Computed formation energy and mean nearest-neighbour distance of selected crystals of space group Im-3

For 10 crystals of space group Im-3, the table lists formation energy and mean nearest-neighbour distance as calculated at the PBE level in the unnamed plane-wave code. The mean atomic mass column comes from the formula alone, not from the calculations.

\begin{tabular}{lrrr}
\hline
crystal & mean atomic mass (u) & formation energy (eV/atom) & mean nearest-neighbour distance (Å) \\
\hline
EuOs4Sb12 & 140 & -0.133 & 2.71 \\
CaOs4Sb12 & 133 & -0.096 & 2.71 \\
LaOs4P12 & 75 & -0.645 & 2.38 \\
LaOs4Bi12 & 200 & 0.165 & 2.80 \\
CoSb3 & 106 & -0.175 & 2.54 \\
YOs4Sb12 & 136 & -0.100 & 2.70 \\
LaOs4Sb12 & 139 & -0.177 & 2.70 \\
RhSb3 & 117 & -0.383 & 2.65 \\
NiSb3 & 106 & -0.136 & 2.59 \\
LaOs4As12 & 106 & -0.358 & 2.52 \\
\hline
\end{tabular}

As a rule, a larger mean nearest-neighbour distance goes with a higher mean atomic mass in this table, with some exceptions. CaOs4Sb12 goes against this. Its mean nearest-neighbour distance is larger than that of LaOs4Sb12 (2.71 Å against 2.70 Å), yet its mean atomic mass is lower (133 u against 139 u).